This table covers density of states near the Fermi level, defect formation energy, maximum shift of a host atom and outward shift of the neighbours for 11 titanium vacancies. The numbers come from calculations. They were run in VASP 6.6.1 with PBEsol.

```
crystal    crystal structure                                                               defect  DOS within 0.4 eV of the Fermi level (states/eV per atom)  defect formation energy (eV)  max. shift of a host atom (Å)  mean outward shift of neighbours (Å)
Ti2SiGe                P-6m2                                         Ti vacancy, cell of 35 atoms                                                        0.6                           3.0                          0.251                                 −0.20
TiH2                fluorite                                         Ti vacancy, cell of 47 atoms                                                        0.4                           0.8                          0.042                                 −0.04
ZrTi2                 P6/mmm                                         Ti vacancy, cell of 35 atoms                                                        1.2                           1.8                          0.077                                 −0.04
TiNi4Mo                F-43m                                         Ti vacancy, cell of 23 atoms                                                        1.5                           3.5                          0.218                                 −0.04
Ti5Re24                I-43m                Ti vacancy (next to 15 Re and 1 Ti), cell of 28 atoms                                                        0.8                           2.6                          0.130                                 −0.03
Ti5Sn3              P6_3/mcm                          Ti vacancy (15-fold site), cell of 31 atoms                                                        0.9                           1.3                          0.302                                  0.00
TiOsP                  P-62m                                         Ti vacancy, cell of 26 atoms                                                        0.5                           2.2                          0.514                                  0.01
TiTaCN                   R3m                                         Ti vacancy, cell of 27 atoms                                                        0.3                           4.3                          0.127                                  0.06
HfTiCN                   R3m                                         Ti vacancy, cell of 27 atoms                                                        0.2                           6.0                          0.125                                  0.11
HfTi3C2N2             P4/mmm                   Ti vacancy (next to 2 C and 4 N), cell of 31 atoms                                                        0.3                           5.4                          0.119                                  0.11
HfTiN2                P4/mmm  Ti vacancy, +2% biaxial strain in the (001) plane, cell of 31 atoms                                                        0.4                           2.8                          0.142                                  0.11
```

Compare the outward shift of the neighbours with the density of states near the Fermi level. Crystals with a larger outward shift of the neighbours mostly have a lower density of states near the Fermi level. This is a tendency, not a rule. An exception is the Ti vacancy in Ti5Sn3 compared with the Ti vacancy in TiH2. Its outward shift of the neighbours is larger: 0.00 Å versus −0.04 Å. Its density of states near the Fermi level is higher: 0.9 states/eV per atom versus 0.4 states/eV per atom.

The defects are neutral. Their energies refer to atoms exchanged with the pure elements.